# Band gap, electron affinity and ionisation energy of films that contain aluminium

For 7 films that contain aluminium, band gap, electron affinity and ionisation energy were calculated with LDA using GPAW. The results are tabulated below. The calculations use structures relaxed with HSE06.

| crystal | crystal structure | film | band gap (eV) | electron affinity (eV) | ionisation energy (eV) |
|---|---|---|---|---|---|
| ZnAlSbTe(11-20) | R3m | 4.3 Å | 1.8 | 3.53 | 5.382 |
| AlBPN(11-20) | P3m1 | 6.3 Å | 1.9 | 3.59 | 5.452 |
| ZnAlPS(11-20) | R3m | 13.4 Å | 1.8 | 4.19 | 5.966 |
| AlGa2As2P(010) | Imm2 | 11.9 Å | 0.9 | 4.45 | 5.346 |
| InAlN2(100) | Pna2_1 | 8.6 Å | 1.1 | 4.55 | 5.616 |
| AlSiP3(001) | Pnma | 12.1 Å | 0.4 | 4.88 | 5.283 |
| AlWO4(110) | C2/m | 14.5 Å | 0.7 | 4.97 | 5.696 |

The band gap is largest for AlBPN(11-20), at 1.9 eV, and smallest for AlSiP3(001), at 0.4 eV. In most cases, the electron affinity decreases as the band gap increases. One exception is AlBPN(11-20) compared with ZnAlSbTe(11-20): its band gap is larger (1.9 eV against 1.8 eV), but its electron affinity is larger (3.59 eV against 3.53 eV).